For 10 crystals that contain selenium, the cohesive energies were calculated with r2SCAN, using VASP 6.6.1. The table collects the results. Unlike the other columns, the mean atomic mass comes from the chemical formula, not from the calculations.

| crystal | mean atomic mass (u) | cohesive energy (eV/atom) |
|---|---|---|
| AlAgSe2 (P3m1) | 73 | 3.52 |
| BeCdTeSe (Pmm2) | 82 | 3.02 |
| CaSe (zinc blende) | 60 | 4.33 |
| ZnCdTeSe (Pmm2) | 96 | 2.49 |
| InPSe2S2 (C2) | 61 | 3.22 |
| GaAgSe2 (P-4m2) | 84 | 3.19 |
| AlAgSe2 (P-4m2) | 73 | 3.58 |
| MgSe (zinc blende) | 52 | 3.60 |
| Be4Se3O (P-43m) | 36 | 4.39 |
| TeSeO6 (R-3) | 38 | 3.29 |

Of all entries, Be4Se3O shows the highest cohesive energy and ZnCdTeSe the lowest cohesive energy. In general, the cohesive energy is lower where the mean atomic mass is higher, though not in every case. Compare CaSe with TeSeO6: a higher mean atomic mass for CaSe (60 u against 38 u) comes with a higher cohesive energy (4.33 eV/atom against 3.29 eV/atom). The 3 crystals that contain tellurium have a mean cohesive energy of 2.93 eV/atom, the others one of 3.69 eV/atom.